The table below lists the density of states near the Fermi level and net spin moment per atom of 9 films that contain cobalt, all calculated with AM05 in SIESTA 5.4.2. These calculations start from structures that had already been relaxed with PBE.

```
crystal,crystal structure,film,DOS within 0.2 eV of the Fermi level (states/eV per atom),net moment per atom (μB)
Al6Co2Cu4Pt3(001),–,"13 Å, Co at the surface",0.66,0.10
Co3W(0001),P6_3/mmc,8.2 Å,1.05,0.33
Fe3Co2Sb10(001),–,"8 Å, Co at the surface",1.03,0.34
CoPd3(111),Cu3Au type,6.7 Å,1.57,0.76
CoRh(11-20),R-3m,4.0 Å,1.80,1.32
Fe2CoNi2(001),–,"13 Å, Co at the surface",1.03,1.69
FeCoPd(100),I4mm,4.2 Å,1.00,1.75
Fe2CoNi(110),P4/mmm,6.2 Å,0.95,2.04
Fe4Co(001),I4/mmm,21.4 Å,0.87,2.44
```

Looking down the density of states near the Fermi level column, the largest value belongs to CoRh(11-20) (1.80 states/eV per atom) and the smallest to Al6Co2Cu4Pt3(001) (0.66 states/eV per atom). For this set, the net spin moment per atom and the density of states near the Fermi level appear to be unrelated.